The table lists 12 films that contain chlorine with their band gap and electron affinity. All values were calculated with PBEsol in Quantum ESPRESSO.

| crystal | crystal structure | film | band gap (eV) | electron affinity (eV) |
|---|---|---|---|---|
| Al2Ga2P2NCl3(100) | – | 10 Å, N at the surface | 2.106 | 4.4 |
| Cu2BrCl(010) | Pmc2_1 | 13.2 Å | 1.011 | 4.2 |
| Li2Ag2BrCl3(11-20) | R3m | 9.5 Å | 2.303 | 3.9 |
| ZnCl2(100) | Pna2_1 | 9.6 Å | 3.220 | 3.9 |
| PbCl2(010) | Pnma | 9.0 Å | 3.484 | 3.5 |
| CuCl(11-20) | wurtzite | 3.7 Å | 1.668 | 3.2 |
| NaCl(110) | rock salt | 7.9 Å | 4.366 | 1.9 |
| BaCl2(111) | fluorite | 4.2 Å | 5.196 | 1.8 |
| KClO4(001) | Pnma | 10.9 Å | 5.666 | 1.8 |
| Cs5I2Cl3(110) | – | 14 Å, I at the surface | 3.320 | 1.7 |
| Li5BrCl4(010) | Immm | 7.7 Å | 4.826 | 1.3 |
| BaHCl(100) | – | 9 Å, Ba at the surface | 3.505 | 1.3 |

Crystals with a larger electron affinity tend to have a smaller band gap. The rule is not strict. NaCl(110) is an exception. Its electron affinity is larger than that of Cs5I2Cl3(110) (1.9 eV against 1.7 eV). Yet its band gap, 4.366 eV, is larger than that of Cs5I2Cl3(110), 3.320 eV. Another exception appears when BaCl2(111) is compared with BaHCl(100). BaCl2(111) has a larger electron affinity (1.8 eV against 1.3 eV). Its band gap is still larger (5.196 eV against 3.505 eV).